## Calculated mean nearest-neighbour distance, band gap, density and isotopically pure lattice thermal conductivity at 300 K of crystals of space group P-43m that contain arsenic

Listed below are 6 crystals of space group P-43m that contain arsenic with their mean nearest-neighbour distance, band gap, density and isotopically pure lattice thermal conductivity at 300 K. All values were calculated with r2SCAN, using the unnamed code.

```
crystal   mean nearest-neighbour distance (Å)  band gap (eV)  density (g/cm³)  lattice thermal conductivity at 300 K, single isotopes (W/(m K))
In4SbAs3                                2.682           0.00              5.5                                                                15
In4Sb3As                                2.744           0.00              5.6                                                                12
In4As3P                                 2.602           0.30              5.3                                                                35
Ga3InAs4                                2.488           0.56              5.4                                                                24
Ga3AlAs4                                2.454           1.30              4.9                                                                36
GaAl3As4                                2.457           1.52              4.1                                                                48
```

Broadly, as the mean nearest-neighbour distance rises here, the band gap falls. One exception: GaAl3As4 has a larger mean nearest-neighbour distance than Ga3AlAs4, 2.457 Å against 2.454 Å, but a larger band gap, 1.52 eV against 1.30 eV. Of the crystals listed, In4Sb3As has the largest mean nearest-neighbour distance (2.744 Å). The smallest belongs to Ga3AlAs4 (2.454 Å).